Listed below are the maximum shift of a host atom, defect formation energy and outward shift of the neighbours of 8 point defects in crystals that contain indium. The numbers come from calculations with PBEsol as the method and VASP as the code.

```
crystal,crystal structure,defect,max. shift of a host atom (Å),defect formation energy (eV),mean outward shift of neighbours (Å)
AlIn2Sb2N,P3m1,"In vacancy (4-fold site), cell of 23 atoms",0.6,0.42,-0.493
In2AuSb2,P-1,"Au-on-In antisite, cell of 30 atoms",0.4,0.20,-0.087
In2BAsP2,I-4m2,"In-on-As antisite, cell of 30 atoms",0.3,1.40,0.136
Al5InN6,P3m1,"Al-on-In antisite, cell of 48 atoms",0.2,-3.75,-0.189
Sc3In2N5,C2/m,"In vacancy, cell of 29 atoms",0.2,4.70,0.119
Na3In2Ag,Fd-3m,"In vacancy, cell of 23 atoms",0.1,1.05,-0.029
AlGaIn2O6,P-6m2,"In-on-Ga antisite, cell of 40 atoms",0.1,1.45,0.122
Ga2InP3,I-4m2,"P-on-Ga antisite, cell of 30 atoms",0.1,2.62,0.033
```

The highest defect formation energy in this set belongs to the In vacancy in Sc3In2N5 (4.70 eV) and the lowest to the Al-on-In antisite in Al5InN6 (−3.75 eV). As a rule, where the outward shift of the neighbours is larger, the defect formation energy is higher too. Compare the In-on-As antisite in In2BAsP2 with the In vacancy in Sc3In2N5: although the In-on-As antisite in In2BAsP2 has the larger outward shift of the neighbours, 0.136 Å as opposed to 0.119 Å, its defect formation energy (1.40 eV) is lower than that of the In vacancy in Sc3In2N5 (4.70 eV). For the 3 crystals that contain aluminium, the defect formation energy averages −0.63 eV. The others average 1.99 eV.

All defects considered here are neutral. Their energies refer to atoms exchanged with the pure elements.